This brief covers 9 films that contain oxygen. For each, it gives minimum direct gap, ionisation energy and electron affinity. The values come from PBEsol calculations run in the unnamed plane-wave code.

| crystal | crystal structure | film | minimum direct gap (eV) | ionisation energy (eV) | electron affinity (eV) |
|---|---|---|---|---|---|
| NbGaO4(001) | P2/c | 9.9 Å | 2.6 | 6.9 | 4.4 |
| GeO2(101) | rutile | 12.1 Å | 1.7 | 7.3 | 5.6 |
| NaAlO2(11-20) | R-3m | 7.2 Å | 2.9 | 4.9 | 2.0 |
| LaLuY2O6(11-20) | P3m1 | 5.5 Å | 2.7 | 4.1 | 1.4 |
| BaO(001) | rock salt | 13.7 Å | 2.1 | 3.1 | 1.1 |
| ZnO(110) | P4_2/mnm | 5.9 Å | 1.6 | 6.4 | 4.9 |
| Sc2AlCu3O6(11-20) | – | 10 Å, Al at the surface | 2.2 | 5.2 | 3.1 |
| ZrO2(100) | – | 10 Å, O at the surface | 3.5 | 7.3 | 3.8 |
| La2ScInO6(010) | P2_1/c | 5.9 Å | 2.8 | 5.4 | 2.6 |

The ionisation energy and the electron affinity tend to rise together. Crystals with a higher ionisation energy mostly have a larger electron affinity. The trend fails for ZrO2(100) and ZnO(110). By ionisation energy, ZrO2(100) is ahead: 7.3 eV against 6.4 eV. By electron affinity, the result is smaller for ZrO2(100): 3.8 eV against 4.9 eV.